## Computed minimum optical phonon frequency and mean nearest-neighbour distance for crystals that contain nickel

The table below lists the minimum optical phonon frequency and mean nearest-neighbour distance of 9 crystals that contain nickel, calculated with PET-OMat-S in UPET. As a quantity determined by the formula, the mean atomic mass is not among the calculated results.

| crystal | min. optical phonon at Γ (cm⁻¹) | mean atomic mass (u) | mean nearest-neighbour distance (Å) |
|---|---|---|---|
| Nb8AlNi2Si (P422) | 105.22 | 76.31 | 2.5836 |
| Fe2NiRh (P4/mmm) | 93.55 | 68.32 | 2.5200 |
| TiCoNi2Si4 (Pm) | 85.05 | 42.07 | 2.3505 |
| In4Ni6CuPd (Pmm2) | −29.46 | 81.78 | 2.5187 |
| Sr3Ni2O5 (Immm) | −75.68 | 46.02 | 2.1444 |
| NiCuIr (Fmm2) | −93.43 | 104.82 | 2.4839 |
| Ni4CuSn2Sb (I4/mmm) | −109.28 | 82.19 | 2.5227 |
| La2NiSi6 (Amm2) | −153.53 | 56.11 | 2.5127 |
| NiCuF4 (Cmmm) | −205.71 | 33.04 | 1.9720 |

- At 2.5836 Å, Nb8AlNi2Si has the largest mean nearest-neighbour distance in the table, and NiCuF4, at 1.9720 Å, has the smallest.
- Crystals with a larger mean nearest-neighbour distance generally have a higher mean atomic mass as well.
- The tendency does not hold for Nb8AlNi2Si and NiCuIr: Nb8AlNi2Si has the larger mean nearest-neighbour distance of the two, 2.5836 Å against 2.4839 Å, but its mean atomic mass, 76.31 u, is lower than that of NiCuIr, 104.82 u.

By convention, imaginary phonon frequencies are listed in the table as negative numbers. A structure with such a frequency is not stable in this form.